**Crystals of 5 elements and their density and Debye temperature**

For 17 crystals of 5 elements we calculated the density and Debye temperature with PBEsol in VASP, and the table collects those values.

\begin{tabular}{lrrr}
\hline
crystal & structure & density (g/cm³) & elastic Debye temperature (K) \\
\hline
Cd3HgTe2SeS & Cm & 6.19 & 163.1 \\
Mg2ZnAl3Sb3Te3 & Cm & 4.30 & 234.3 \\
Ba2BiSbCl2O4 & Amm2 & 5.91 & 235.1 \\
In2CdSnAs3P & Cm & 5.43 & 243.3 \\
Rb2KTaNb2O9 & P3m1 & 6.09 & 352.0 \\
Li4H8Br3ClO4 & Pm & 2.62 & 357.9 \\
CaHfTiPbO6 & Pm & 7.27 & 360.6 \\
BaSr2Al3Ge3H3 & R3 & 4.38 & 374.2 \\
Sr3Ga3Si2GeH3 & R3 & 4.58 & 387.5 \\
ZnBeGeSnP4 & I-4 & 4.11 & 427.1 \\
Mg3SiGe2P3N3 & P31m & 3.23 & 471.1 \\
Ti2Al2RhIrRu2 & I4mm & 9.76 & 473.8 \\
ScZnAlSnN4 & Pm & 5.05 & 497.5 \\
Zn2AlGa2InO8 & C2/m & 5.96 & 551.4 \\
BaNaNbSnO6 & F-43m & 5.90 & 566.3 \\
BaSrZrTiO6 & F-43m & 5.75 & 586.1 \\
Al2InSi3C3N3 & P31m & 4.14 & 824.1 \\
\hline
\end{tabular}

The Debye temperature spans from 163.1 K for Cd3HgTe2SeS up to 824.1 K for Al2InSi3C3N3. Knowing the Debye temperature of a crystal in this table doesn't really tell you much about its density. Averaged over the 3 crystals that contain nitrogen, the Debye temperature is 597.6 K, while the others come to 379.5 K.